Computed mean nearest-neighbour distance, density of states near the Fermi level and Fermi velocity of crystals of space group P6/mmm

Calculated values of the mean nearest-neighbour distance, density of states near the Fermi level and Fermi velocity are reported for 8 crystals of space group P6/mmm. All calculations were performed with VASP at the AM05 level.

```
crystal	mean nearest-neighbour distance (Å)	DOS within 0.2 eV of the Fermi level (states/eV per atom)	mean Fermi velocity (×10⁵ m/s)
Ti	2.668	0.96	2.35
Zr	2.953	0.96	3.37
Hf	2.910	0.81	3.67
LaAu2	2.909	0.81	4.62
ThAu2	2.896	0.59	5.01
VB2	1.907	0.39	5.03
YGa2	2.648	0.42	6.35
AlP2	2.517	0.40	12.83
```

With 2.953 Å, the mean nearest-neighbour distance of Zr is the largest in the set. The smallest mean nearest-neighbour distance, 1.907 Å, is calculated for VB2. In most cases, the mean nearest-neighbour distance is larger where the density of states near the Fermi level is higher. One counterexample is found in Ti, whose density of states near the Fermi level is higher than that of Hf (0.96 states/eV per atom against 0.81 states/eV per atom) while its mean nearest-neighbour distance is smaller (2.668 Å against 2.910 Å).